All values in the table come from CHGNet 0.3.0 calculations in the chgnet package, and they cover the volume per atom and minimum optical phonon frequency of 13 crystals that contain germanium.

```
crystal,volume per atom (Å³),min. optical phonon at Γ (cm⁻¹)
ZnCdGeO4 (Pmc2_1),11.1,50.22
GeO2 (P6_222),16.8,-76.20
ZrHfGe2O8 (C222),12.8,70.12
ZrSiGeO6 (P2),18.7,-57.04
ZrGeO3 (Amm2),14.8,-269.74
Mg2Co3GeO6 (P3m1),10.3,-100.94
Si3Ge5 (P-43m),22.6,-26.53
Sr2MnGeO6 (P-3m1),13.1,36.88
Si5Ge3 (Cmm2),21.7,76.50
CsGeCl3 (cubic perovskite),30.7,-126.33
Si5Ge (Imm2),21.0,100.80
GeO2 (P4_2/mnm),9.7,148.01
SiGe (P-6m2),22.0,28.12
```

As far as this table goes, knowing the minimum optical phonon frequency tells you little about the volume per atom.

In the phonon table, a negative frequency stands for an imaginary one. This means the structure is not stable in this form.